## Density of states near the Fermi level, maximum zone-centre phonon frequency without LO shift, lattice parameter a and minimum optical phonon frequency across a set of crystals with the Heusler structure that contain nickel

Here we collect 7 crystals with the Heusler structure that contain nickel and list their density of states near the Fermi level, maximum zone-centre phonon frequency without LO shift, lattice parameter a and minimum optical phonon frequency. All values were calculated with PBE, using Quantum ESPRESSO.

\begin{tabular}{lrrrr}
\hline
crystal & DOS within 0.2 eV of the Fermi level (states/eV per atom) & max. phonon at Γ, no LO shift (cm⁻¹) & a (Å) & min. optical phonon at Γ (cm⁻¹) \\
\hline
MgInNi2 & 0.613 & 272 & 6.1851 & 126.3 \\
MnTlNi2 & 0.703 & 198 & 6.1342 & 135.0 \\
TiNi2Au & 1.030 & 218 & 6.0249 & 145.2 \\
MnInNi2 & 0.688 & 216 & 6.0539 & 147.2 \\
FeNi2Si & 0.730 & 276 & 5.6595 & 150.6 \\
Al2NiW & 0.827 & 300 & 6.0631 & 154.7 \\
LiAl2Ni & 0.251 & 471 & 5.8885 & 212.8 \\
\hline
\end{tabular}

Compare lattice parameter a and minimum optical phonon frequency and you find that the larger the lattice parameter a, the lower the minimum optical phonon frequency, in most but not all cases. The tendency does not hold everywhere. Take Al2NiW and TiNi2Au: Al2NiW has the larger lattice parameter a, 6.0631 Å against 6.0249 Å, but its minimum optical phonon frequency of 154.7 cm⁻¹ is higher than the 145.2 cm⁻¹ of TiNi2Au. The lattice parameter a runs from 5.6595 Å for FeNi2Si up to 6.1851 Å for MgInNi2.